For 6 films that contain tungsten, the following table gives the work function, surface energy and mean nearest-neighbour distance as calculated with PBE in SIESTA.

```
crystal     crystal structure    film  work function (eV)  surface energy (J/m²)  mean nearest-neighbour distance (Å)
WN(10-10)            wurtzite  10.0 Å                 4.7                  1.153                                 2.00
NbWMo(010)               Fmm2   9.1 Å                 4.2                  2.890                                 2.73
WMo(010)                 Cmmm   6.7 Å                 4.4                  3.256                                 2.69
TaW2(001)                Fmmm  20.2 Å                 4.4                  3.372                                 2.75
W3Mo2(100)               C2/m  19.5 Å                 3.9                  3.528                                 2.68
W2Mo(001)              I4/mmm   4.7 Å                 3.4                  4.392                                 2.67
```

The surface energy is highest for W2Mo(001), at 4.392 J/m², and lowest for WN(10-10), at 1.153 J/m². Where the surface energy is higher, the work function is mostly smaller. Compared with NbWMo(010), TaW2(001) has a higher surface energy, 3.372 J/m² against 2.890 J/m², but a work function that is larger, 4.4 eV against 4.2 eV.